Table of lattice parameter a, minimum direct gap and density for crystals with the zinc-blende structure

For 8 crystals with the zinc-blende structure, the lattice parameter a, minimum direct gap and density were calculated with SCAN, using GPAW, and are collected in the table. No calculation is involved in the mean atomic mass, which is fixed by the formula.

```
crystal  a (Å)  minimum direct gap (eV)  mean atomic mass (u)  density (g/cm³)
CdTe      6.51                    1.013                120.00             5.78
CdSe      6.11                    0.950                 95.69             5.58
AgI       6.56                    1.672                117.39             5.52
GaAs      5.67                    0.767                 72.32             5.26
CdS       5.85                    1.459                 72.23             4.79
GaP       5.48                    2.215                 50.35             4.08
SiGe      5.54                    2.114                 50.36             3.93
MgTe      6.45                    3.061                 75.95             3.75
```

CdTe shows the highest density of the table and MgTe the lowest. Where the minimum direct gap is larger, the density is usually lower. One exception is given by CdTe and GaAs, with values of minimum direct gap of 1.013 eV and 0.767 eV and values of density of 5.78 g/cm³ and 5.26 g/cm³. Here the crystal with the larger minimum direct gap, CdTe, has the higher density. The density increases steadily down the group in the series CdS 4.79 g/cm³, CdSe 5.58 g/cm³, CdTe 5.78 g/cm³, in which only one element is varied. Among the listed crystals, 3 contain cadmium. Their mean density is 5.38 g/cm³, compared with 4.51 g/cm³ for the rest.